### Calculated work function and density of states near the Fermi level of films with (100) faces

The table holds calculated work function and density of states near the Fermi level of 10 films with (100) faces. Method: r2SCAN. Program: VASP 6.6.1. Before these calculations, the structures had been relaxed with PBEsol.

```
crystal        crystal structure                   film  work function (eV)  DOS within 0.2 eV of the Fermi level (states/eV per atom)
NiPdGe(100)               P4/nmm                  9.0 Å                 4.7                                                        0.3
V3B4(100)                   Immm                  5.9 Å                 4.6                                                        0.5
PdSi(100)                   Pnma                 11.1 Å                 4.9                                                        0.4
IrO2(100)                      –  9 Å, O at the surface                 6.5                                                        0.7
YPt(100)                    Pnma                 10.4 Å                 2.5                                                        0.6
RhRu(100)                     C2                  9.1 Å                 4.7                                                        1.2
CuAg2Sn(100)              Pmn2_1                  4.6 Å                 4.5                                                        0.5
Ti2SiGe(100)                C2/m                  8.7 Å                 3.7                                                        0.7
HfTiSiC(100)              Pmn2_1                  4.6 Å                 3.3                                                        0.6
CsCoCuS2(100)              I-4m2                  7.7 Å                 3.7                                                        0.3
```

No clear link between the work function and the density of states near the Fermi level appears here. The work function is largest for IrO2(100) (6.5 eV) and smallest for YPt(100) (2.5 eV).